**Calculated mean nearest-neighbour distance and minimum optical phonon frequency of crystals of space group Amm2 that contain silicon**

We calculated the mean nearest-neighbour distance and minimum optical phonon frequency of 10 crystals of space group Amm2 that contain silicon with PET-OMat-S, using UPET 0.3.1, and list them in the following table.

```json
[
  {"crystal": "Nb2Si2Ge3C", "mean nearest-neighbour distance (Å)": 2.1902, "min. optical phonon at Γ (cm⁻¹)": -88.17},
  {"crystal": "Co2PdPt3Si3", "mean nearest-neighbour distance (Å)": 2.3903, "min. optical phonon at Γ (cm⁻¹)": 33.02},
  {"crystal": "NiPt5Si3", "mean nearest-neighbour distance (Å)": 2.4026, "min. optical phonon at Γ (cm⁻¹)": 40.74},
  {"crystal": "PdRuSi", "mean nearest-neighbour distance (Å)": 2.3894, "min. optical phonon at Γ (cm⁻¹)": 45.69},
  {"crystal": "ZrTa7Si8", "mean nearest-neighbour distance (Å)": 2.6592, "min. optical phonon at Γ (cm⁻¹)": 48.15},
  {"crystal": "Pd5PtSi3", "mean nearest-neighbour distance (Å)": 2.4619, "min. optical phonon at Γ (cm⁻¹)": 63.81},
  {"crystal": "NiPtIr2Si4", "mean nearest-neighbour distance (Å)": 2.4102, "min. optical phonon at Γ (cm⁻¹)": 88.06},
  {"crystal": "Ti3WSi8", "mean nearest-neighbour distance (Å)": 2.4952, "min. optical phonon at Γ (cm⁻¹)": 109.95},
  {"crystal": "ZrTiNiSi3", "mean nearest-neighbour distance (Å)": 2.5507, "min. optical phonon at Γ (cm⁻¹)": 115.09},
  {"crystal": "TiVSi4", "mean nearest-neighbour distance (Å)": 2.4792, "min. optical phonon at Γ (cm⁻¹)": 174.51}
]
```

Nb2Si2Ge3C sits at the bottom of the mean nearest-neighbour distance range with 2.1902 Å, and ZrTa7Si8 at the top with 2.6592 Å. A larger mean nearest-neighbour distance mostly goes with a higher minimum optical phonon frequency, though not in every case. Exceptions exist. One is ZrTa7Si8, whose mean nearest-neighbour distance of 2.6592 Å is larger than the 2.4792 Å of TiVSi4, while its minimum optical phonon frequency of 48.15 cm⁻¹ is lower than the 174.51 cm⁻¹ of TiVSi4. The mean nearest-neighbour distance of Pd5PtSi3 (2.4619 Å) is close to that of TiVSi4 (2.4792 Å), yet their minimum optical phonon frequency values differ clearly (63.81 cm⁻¹ and 174.51 cm⁻¹).

A negative frequency in the table marks an imaginary phonon mode. Where one appears, the structure is not stable in this form.